## Band gaps of crystals of space group R3

The values of band gaps shown here for 10 crystals of space group R3 were obtained from calculations with LDA, run in SIESTA. The mean atomic mass is not a result of the calculations, but follows directly from the chemical formula.

```
crystal    band gap (eV)  mean atomic mass (u)
InBP2              0.000                    47
Li7TaO6            4.442                    23
Al3GaO6            5.040                    25
TaVH2S6            0.000                    43
Li7TaSe6           0.731                    50
Ni3PtSi4           0.000                    60
MgCdGe2O6          2.447                    38
Li7TaS6            1.122                    30
Zn2SiSnO6          2.194                    37
CdCuGe2O6          0.000                    42
```

Crystals with a higher mean atomic mass tend to have a smaller band gap, though not in every case. The tendency does not hold for Li7TaSe6 and CdCuGe2O6. Although the mean atomic mass of Li7TaSe6 is higher (50 u compared with 42 u), its band gap of 0.731 eV is larger than the 0.000 eV of CdCuGe2O6. Likewise, MgCdGe2O6 has the higher mean atomic mass when set against Li7TaS6, at 38 u versus 30 u, while its band gap, at 2.447 eV, is larger than the 1.122 eV of Li7TaS6. The band gap falls steadily along Li7TaO6 4.442 eV, Li7TaS6 1.122 eV, Li7TaSe6 0.731 eV, a series in which one element moves down its group of the periodic table. The mean band gap is 2.825 eV for the 5 crystals that contain oxygen and 0.371 eV for all other entries.